Maximum atomic spin moment, change in volume per atom and distance to the site's neighbours of point defects in crystals that contain copper

Below are the maximum atomic spin moment, change in volume per atom and distance to the site's neighbours of 14 point defects in crystals that contain copper. All values come from PBEsol calculations run in the unnamed plane-wave code.

```
crystal     crystal structure                                            defect  max. spin moment of an atom (μB)  change in volume (%)  mean distance to neighbours (Å)
SmCu4Ag                 F-43m                        Pb-doped, cell of 24 atoms                              5.46                 2.010                             3.03
Al2CuO4                spinel                        Fe-doped, cell of 28 atoms                              3.71                 0.527                             1.90
Li4FeCuCl8               C2/m                                          12.5% Se                              2.87                 1.151                             2.56
FeCu2SnS4                Fmm2                        Ag-doped, cell of 32 atoms                              2.83                 1.692                             2.46
CoCu2Ag                  P3m1                                            25% Fe                              2.81                 0.475                             2.62
Co2Cu                    P2/m                                          8.33% Pd                              1.70                 1.111                             2.53
CoCu4                    C2/m                                          8.33% Ni                              1.46                -0.606                             2.50
Cu2ZnSnS4                 I-4                        Co-doped, cell of 40 atoms                              1.12                -2.605                             2.17
Cu2ZnSnSe4                I-4                         W-doped, cell of 40 atoms                              1.03                -1.017                             2.42
CuInS2                  I-42d                        Nb-doped, cell of 32 atoms                              1.01                -0.723                             2.39
K5CuSb2                  R-3m  25% Pb, +1.2% biaxial strain in the (0001) plane                              0.14                 0.956                             2.94
GaCuO2               P6_3/mmc                         N-doped, cell of 32 atoms                              0.13                 0.401                             1.91
NiCuO4                   Imma                        Al-doped, cell of 24 atoms                              0.09                -0.574                             1.90
Cu4O3                I4_1/amd                                           16.7% N                              0.00                -1.097                             1.86
```

- The maximum atomic spin moment is largest for Pb-doped SmCu4Ag (5.46 μB) and smallest for Cu4O3 with 16.7% N (0.00 μB).
- A larger change in volume per atom is, as a rule, accompanied by a larger maximum atomic spin moment.
- The tendency does not hold for Al-doped NiCuO4 and Co-doped Cu2ZnSnS4. Although the change in volume per atom of Al-doped NiCuO4, -0.574 %, is larger than that of Co-doped Cu2ZnSnS4, -2.605 %, its maximum atomic spin moment of 0.09 μB is smaller than the 1.12 μB of Co-doped Cu2ZnSnS4.